Below are calculated values of the density and lattice parameter a for 8 crystals with the cubic Laves structure. The method throughout was r2SCAN, run in VASP 6.6.1. The column of mean atomic mass comes from the chemical formula, not from the calculations.

| crystal | mean atomic mass (u) | density (g/cm³) | a (Å) |
|---|---|---|---|
| Cu2Pt | 107.39 | 14.1 | 6.72 |
| Ta2Ga | 143.87 | 12.6 | 7.70 |
| CdRu2 | 104.85 | 10.8 | 7.30 |
| In2Ru | 110.24 | 9.4 | 7.77 |
| NbP2 | 51.62 | 5.9 | 7.02 |
| Sb2P | 91.50 | 5.9 | 8.54 |
| AsS2 | 46.35 | 4.3 | 7.55 |
| CsAl2 | 62.29 | 3.5 | 8.92 |

On the whole, crystals with a higher density also have a higher mean atomic mass. The tendency is not without exceptions. It does not hold for Cu2Pt against Ta2Ga: density 14.1 g/cm³ against 12.6 g/cm³, but mean atomic mass 107.39 u against 143.87 u, so the mean atomic mass of Cu2Pt is lower. The atoms of Ta2Ga are heavier than those of Cu2Pt but occupy 19.03 Å³ each against 12.64 Å³. The extra room is what makes Ta2Ga the less dense crystal.